Below we give the formation energy, volume per atom and maximum zone-centre phonon frequency without LO shift for 14 crystals of space group I-4m2 that contain sulfur, as calculated with PET-MAD-S 1.6 in UPET 0.3.1. The mean atomic mass does not come from the calculations but follows directly from the formula.

```
crystal     mean atomic mass (u)  formation energy (eV/atom)  volume per atom (Å³)  max. phonon at Γ, no LO shift (cm⁻¹)
GaGeSbS4                   56.05                     −0.2517                 21.31                                 290.1
Hg3Pb2S5                  117.65                     −0.3023                 29.54                                 249.8
Zn5Se4S                    67.48                     −0.8977                 22.08                                 296.1
W4CS                      129.91                      0.5493                 13.86                                 608.9
ScGeSbS4                   52.51                     −0.8479                 22.09                                 307.3
In2GeTe2S2                 88.80                     −0.2723                 26.75                                 236.5
YGeSbS4                    58.79                     −0.9418                 23.41                                 257.4
ZrSeSN2                    46.05                     −0.1641                 15.88                                 655.5
GeSb2Te2S2                 90.78                      0.0044                 28.28                                 212.3
Hg5TeS4                   125.88                     −0.2074                 27.84                                 248.3
GaGeBiS4                   68.51                     −0.2741                 21.86                                 259.1
Mg2Zn3SeS4                 45.20                     −1.2265                 21.40                                 396.1
Cd2PbS3                    88.03                     −0.6752                 28.41                                 275.2
Zn4HgS5                    62.24                     −0.8539                 20.76                                 318.4
```

A higher maximum zone-centre phonon frequency without LO shift mostly goes with a smaller volume per atom in this set. Cd2PbS3 and In2GeTe2S2 illustrate a departure: the maximum zone-centre phonon frequency without LO shift is 275.2 cm⁻¹ for Cd2PbS3 and 236.5 cm⁻¹ for In2GeTe2S2, but the volume per atom of Cd2PbS3 (28.41 Å³) is larger than that of In2GeTe2S2 (26.75 Å³). The maximum zone-centre phonon frequency without LO shift ranges from 212.3 cm⁻¹ for GeSb2Te2S2 to 655.5 cm⁻¹ for ZrSeSN2.